**Results: band gap, lattice parameter a and density of crystals of space group Fmm2 that contain selenium**

Listed below are 7 crystals of space group Fmm2 that contain selenium and their band gap, lattice parameter a and density, each computed in CP2K with LDA. The calculations do not establish that every crystal listed can be made. Some of them are purely hypothetical.

| crystal | band gap (eV) | a (Å) | density (g/cm³) |
|---|---|---|---|
| Na4Mg2SeS3 | 2.43 | 8.77 | 2.1 |
| Mg2Zn2Te3Se | 1.43 | 8.57 | 4.7 |
| MgCu2SiSe2S2 | 1.15 | 7.76 | 4.3 |
| GaCd2AgSe2S2 | 0.52 | 8.20 | 5.4 |
| Al4P2TeSe | 0.00 | 6.19 | 3.8 |
| In4Te2SeS | 0.00 | 6.86 | 6.2 |
| Zn8SeS7 | 0.00 | 6.87 | 4.8 |

- The smallest lattice parameter a was calculated for Al4P2TeSe, 6.19 Å, whereas Na4Mg2SeS3 reaches the largest lattice parameter a in the set, 8.77 Å.
- When the crystals are compared in pairs, the one with the larger band gap usually also has the larger lattice parameter a.
- This does not hold for MgCu2SiSe2S2 compared with GaCd2AgSe2S2. With a larger band gap, 1.15 eV versus 0.52 eV, MgCu2SiSe2S2 nonetheless has a smaller lattice parameter a, 7.76 Å versus 8.20 Å.